The densities of crystals that contain germanium as calculated

The densities shown in the table for 9 crystals that contain germanium are not measured but computed, using PBE as implemented in VASP. While the other values are calculated, the mean atomic mass simply follows from the chemical formula of each crystal. PBE usually gives volumes slightly larger than measured ones, and so densities that are slightly too low.

| crystal | structure | mean atomic mass (u) | density (g/cm³) |
|---|---|---|---|
| TlGe | P4/nmm | 138.5 | 8.138 |
| Zr2TaGe2 | P-3m1 | 101.7 | 8.212 |
| Ge5Sn | Pmmm | 80.3 | 6.288 |
| ZrMoGe4 | P-3m1 | 79.6 | 7.284 |
| Ca2Ge3 | I4_132 | 59.6 | 3.052 |
| Ge2P | P6/mmm | 58.7 | 5.416 |
| Ge3N | Pm-3n | 58.0 | 5.932 |
| KNa3Ge | Pm-3m | 36.1 | 1.545 |
| Si2GeC3 | P6_3mc | 27.5 | 4.128 |

Crystals with a higher mean atomic mass tend to have a higher density as well, although this is a tendency rather than a strict rule. Compare Ca2Ge3 with Ge3N: Ca2Ge3 has the higher mean atomic mass, 59.6 u against 58.0 u, while its density of 3.052 g/cm³ is lower than the 5.932 g/cm³ of Ge3N. Comparing Ca2Ge3 with Ge3N, we find that Ca2Ge3 is less dense even though its atoms are heavier on average. Its atoms simply take up more room, at 32.4 Å³ against 16.2 Å³, and since density is the mean atomic mass over the volume per atom, this difference in volume outweighs the difference in mass.